Crystals that contain aluminium: band gaps

The calculations used HSE06 as implemented in VASP. They were carried out for 6 crystals that contain aluminium. The table gives the resulting band gaps. The geometries come from a prior relaxation with r2SCAN. The mean atomic mass depends only on the formula. It is not an output of the calculations.

| crystal | band gap (eV) | mean atomic mass (u) |
|---|---|---|
| ScAlN2 (P-6m2) | 2.92 | 25.0 |
| YAl2CNO (R-3m) | 0.99 | 30.8 |
| AlGaCu2S4 (I-42m) | 2.20 | 44.0 |
| Al2GaAs3 (Imm2) | 2.13 | 58.1 |
| Hf3NbAl12 (Im-3m) | 0.00 | 59.5 |
| Ti3Al3CoIr2Ru3 (Imm2) | 0.65 | 80.9 |

Where the mean atomic mass is higher, the band gap is mostly smaller. AlGaCu2S4 and YAl2CNO go against this tendency. AlGaCu2S4 has the higher mean atomic mass, 44.0 u against 30.8 u. Yet its band gap is larger, 2.20 eV against 0.99 eV. The largest band gap in the table belongs to ScAlN2, with 2.92 eV. The smallest belongs to Hf3NbAl12, with 0.00 eV.